I ran HSE06@PBE calculations in GPAW 26.7.0 for 13 films with (100) faces, and the table collects the resulting minimum direct gap and electron affinity. The geometries were relaxed beforehand, using PBEsol.

| crystal | crystal structure | film | minimum direct gap (eV) | electron affinity (eV) |
|---|---|---|---|---|
| PdF4(100) | I4_1md | 6.6 Å | 1.33 | 8.9 |
| Ag2Se(100) | Cmcm | 9.2 Å | 2.16 | 4.0 |
| YAgTe2(100) | P-42_1m | 6.9 Å | 2.08 | 3.7 |
| Zn2HgSeS2(100) | Imm2 | 3.9 Å | 3.03 | 3.5 |
| MgSiO3(100) | C2/m | 5.2 Å | 4.78 | 3.0 |
| Mg3H2Cl4(100) | I4/mmm | 7.3 Å | 5.68 | 2.6 |
| NaLiAl2Se4(100) | C222_1 | 9.1 Å | 2.12 | 3.2 |
| BaHCl(100) | P4/nmm | 6.5 Å | 4.54 | 1.0 |
| Al5AsP4(100) | I-4 | 8.7 Å | 1.55 | 4.5 |
| In3AsP2(100) | I-4m2 | 4.2 Å | 2.33 | 3.3 |
| GaIn2P3(100) | Imm2 | 8.1 Å | 2.08 | 3.7 |
| AlGa4N5(100) | I-4 | 10.6 Å | 0.59 | 5.7 |
| GaAlSb2(100) | P-4m2 | 19.6 Å | 1.30 | 3.8 |

PdF4(100) has the largest electron affinity here (8.9 eV), while BaHCl(100) sits at the other end with 1.0 eV. As a rule of thumb, the electron affinity and the minimum direct gap pull in opposite directions here: where the electron affinity is larger, the minimum direct gap tends to be smaller. The tendency does not hold for Ag2Se(100) compared with YAgTe2(100). Although the electron affinity of Ag2Se(100) is larger (4.0 eV against 3.7 eV), its minimum direct gap, 2.16 eV, is larger than the 2.08 eV of YAgTe2(100).